# Table of work function and maximum atomic spin moment for films with (0001) faces

I ran PBEsol calculations in VASP for 8 films with (0001) faces, and the table gives the work function and maximum atomic spin moment that came out of them.

```
crystal           crystal structure                     film  work function (eV)  max. spin moment of an atom (μB)
Ti20Al9In6(0001)                  –  11 Å, In at the surface                4.45                             0.307
Ni(0001)                        hcp                   12.1 Å                5.23                             0.665
VWSi4(0001)                       –    9 Å, V at the surface                4.17                             0.721
EuCd2As2(0001)                P-3m1                   14.2 Å                3.36                             6.593
LaSm(0001)                        –  12 Å, Sm at the surface                2.97                             5.802
CrSn2(0001)                  P6_222                    7.4 Å                4.20                             3.291
CrW2Sn6(0001)                     –    7 Å, W at the surface                4.39                             3.232
CrMo2Sn6(0001)                    –   7 Å, Mo at the surface                4.36                             3.187
```

The maximum atomic spin moment ranges from 0.307 μB for Ti20Al9In6(0001) to 6.593 μB for EuCd2As2(0001). As a tendency, the work function falls as the maximum atomic spin moment rises in this table. CrW2Sn6(0001) and VWSi4(0001) go against this: with 3.232 μB against 0.721 μB, CrW2Sn6(0001) has the larger maximum atomic spin moment, while its work function (4.39 eV) is larger than that of VWSi4(0001) (4.17 eV).